# A survey of ionisation energy and minimum direct gap in films that contain chlorine

The table below lists the calculated ionisation energy and minimum direct gap of 8 films that contain chlorine, obtained with PBE in VASP 6.6.1. All calculations start from structures that had already been relaxed with PBEsol.

| crystal | crystal structure | film | ionisation energy (eV) | minimum direct gap (eV) |
|---|---|---|---|---|
| Na2HCl(11-20) | R-3m | 5.6 Å | 4.6 | 3.044 |
| Mg3H2I2Cl2(100) | – | 7 Å, I at the surface | 5.6 | 2.492 |
| CaCl2(110) | fluorite | 4.7 Å | 6.6 | 4.763 |
| NaCl(001) | – | 14 Å, Na at the surface | 6.7 | 5.090 |
| BaSrCl4(101) | P4/mmm | 16.3 Å | 7.1 | 5.226 |
| Mg3H2Cl4(100) | – | 7 Å, Cl at the surface | 7.4 | 4.515 |
| BaCl2(10-10) | P-62m | 6.9 Å | 7.5 | 5.362 |
| Li3Al3Cl2F10(110) | – | 9 Å, Cl at the surface | 8.2 | 5.380 |

At one end of the range sits Li3Al3Cl2F10(110), with a minimum direct gap of 5.380 eV. At the other end is Mg3H2I2Cl2(100), with 2.492 eV. Broadly, crystals with a higher ionisation energy also tend to have a larger minimum direct gap. Not every crystal follows this pattern. Compare Mg3H2Cl4(100) and NaCl(001), whose ionisation energy values are 7.4 eV and 6.7 eV, respectively. Although the ionisation energy of Mg3H2Cl4(100) is higher, its minimum direct gap (4.515 eV) is smaller than that of NaCl(001) (5.090 eV). Splitting the table helps here: the 3 crystals that contain hydrogen average 3.350 eV in minimum direct gap, the remaining ones 5.164 eV.